Calculated Debye temperature, elastic constant C44 and shear modulus for crystals that contain zinc

The table below lists Debye temperature, elastic constant C44 and shear modulus for 9 crystals that contain zinc, calculated with PET-OMat-S+D3(BJ) in UPET.

```
crystal	structure	elastic Debye temperature (K)	C44 (GPa)	shear modulus (GPa)
Zn4Te3Se	P3m1	220.0	18	22
Zn2TeSe	R3m	229.5	19	23
Zn3CdSeS3	R3m	286.9	23	27
Zn3HgS4	P3m1	277.2	25	27
Zn2CdTe2Se	I-4m2	214.0	31	22
Zn4Te2SeS	P-42m	246.1	32	25
Zn2BeSeS2	P3m1	369.5	33	37
Zn2BeS3	P3m1	412.9	33	39
ZnAlGaSe4	I-4	274.6	39	27
```

The 4 crystals that contain tellurium have a mean shear modulus of 23 GPa, the others one of 31 GPa. In most pairs of crystals, the one with the higher shear modulus also has the higher Debye temperature.